# Calculated mean nearest-neighbour distance and surface energy of films that contain cobalt

Using MACE-MPA-0 as implemented in MACE 0.3.16, the mean nearest-neighbour distance and surface energy of 9 films that contain cobalt were calculated. The results are shown below.

| crystal | crystal structure | film | mean nearest-neighbour distance (Å) | surface energy (J/m²) |
|---|---|---|---|---|
| CoSn2(101) | I4/mcm | 10.2 Å | 2.63 | 0.78 |
| CoCuSn2(11-20) | P-3m1 | 6.0 Å | 2.55 | 0.99 |
| Cr2AlCo(110) | F-43m | 8.1 Å | 2.40 | 2.10 |
| Fe5Co(010) | Cmmm | 8.0 Å | 2.45 | 2.41 |
| CoNi3Si2(010) | P2_1/m | 5.5 Å | 2.31 | 2.16 |
| Co3Au(111) | Cu3Au type | 8.4 Å | 2.49 | 1.43 |
| CoAg(11-20) | R-3m | 8.1 Å | 2.50 | 0.92 |
| CoCu2(100) | C2/m | 6.1 Å | 2.51 | 1.80 |
| AlFe2Co(110) | P4/mmm | 7.7 Å | 2.43 | 1.97 |

As a rule, though with some exceptions, the crystals with the higher surface energies have the smaller mean nearest-neighbour distances. Fe5Co(010) goes against this trend. Its surface energy is higher than that of Cr2AlCo(110), 2.41 J/m² against 2.10 J/m². Yet its mean nearest-neighbour distance is larger, 2.45 Å against 2.40 Å. The mean nearest-neighbour distance is largest for CoSn2(101) and smallest for CoNi3Si2(010), with values of 2.63 Å and 2.31 Å.